This table holds calculated density of states near the Fermi level and change in volume per atom for 16 point defects in crystals that contain carbon. The calculations used r2SCAN and were run in VASP.

```
crystal     crystal structure                      defect  DOS within 0.4 eV of the Fermi level (states/eV per atom)  change in volume (%)
Si8GeC7                    Pm                     7.14% B                                                        0.0                  1.32
Si4GeSn2C5                 Pm  In-doped, cell of 24 atoms                                                        0.1                 -0.17
Si5Ge2C3                   Cm                      10% Ga                                                        0.1                 -0.53
Ge3C                     P2/m                       25% P                                                        0.2                  6.46
WSi3C4                   P3m1                    5.56% Al                                                        0.2                  0.72
Zr2Hf2C3N                R-3m  Mo-doped, cell of 32 atoms                                                        0.2                 -0.90
HfTiCN                  I-4m2  Mo-doped, cell of 32 atoms                                                        0.3                  0.07
Ti2CN                    Pmmn                      25% Pb                                                        0.3                 35.07
Hf2SnC               P6_3/mmc                      25% Pb                                                        0.3                  0.90
ZrNb2CN2                 Immm  Sc-doped, cell of 30 atoms                                                        0.3                 -0.60
Hf2Ti3CN4                R-3m                    16.7% Zr                                                        0.4                  0.37
Ti2GaC               P6_3/mmc                      25% Pb                                                        0.4                  3.54
MoSiC2                    R3m  Ga-doped, cell of 28 atoms                                                        0.4                  1.40
Nb2InC               P6_3/mmc   W-doped, cell of 32 atoms                                                        0.4                 -0.65
NbAlMoC                 P-6m2                      25% Cd                                                        0.5                  2.51
Y8C3N                    R-3m                    12.5% Hf                                                        0.7                 -4.28
```

In this table the density of states near the Fermi level and the change in volume per atom show no clear relation. Averaged over the 4 crystals that contain titanium, the change in volume per atom is 9.76 %. Over the remaining crystals it is 0.51 %.